The table lists the maximum atomic spin moments of 10 crystals of three elements, as calculated at the PBEsol level with PySCF. The mean atomic mass is not a result of the calculations but follows directly from the chemical formula.

| crystal | mean atomic mass (u) | max. spin moment of an atom (μB) |
|---|---|---|
| PrTaTe (P4/nmm) | 149.82 | 2.7 |
| PrSbTe (P4/nmm) | 130.09 | 2.4 |
| Pr2TeO2 (P-3m1) | 88.28 | 2.3 |
| EuIn2Si2 (P4mm) | 87.55 | 7.0 |
| EuPd2Si2 (I4/mmm) | 84.19 | 6.9 |
| EuRh2Si2 (I4/mmm) | 82.79 | 6.9 |
| Ho3YN4 (Pm-3m) | 79.97 | 4.0 |
| EuAl2Si2 (P-3m1) | 52.42 | 7.0 |
| EuSiN2 (P3m1) | 52.01 | 7.0 |
| GdScO3 (P3m1) | 50.04 | 7.0 |

For the 3 entries that contain tellurium, the maximum atomic spin moment averages 2.5 μB. The remaining entries average 6.5 μB. A tendency is observed for the mean atomic mass to be lower where the maximum atomic spin moment is larger.

A departure from this tendency is seen for EuIn2Si2 and Ho3YN4. Although the maximum atomic spin moment of EuIn2Si2 (7.0 μB) is larger than that of Ho3YN4 (4.0 μB), its mean atomic mass is higher, at 87.55 u against 79.97 u. An exception is likewise recorded for PrTaTe relative to Pr2TeO2. The larger maximum atomic spin moment belongs to PrTaTe, at 2.7 μB against 2.3 μB, yet a mean atomic mass of 149.82 u is obtained for PrTaTe, which is higher than the 88.28 u of Pr2TeO2.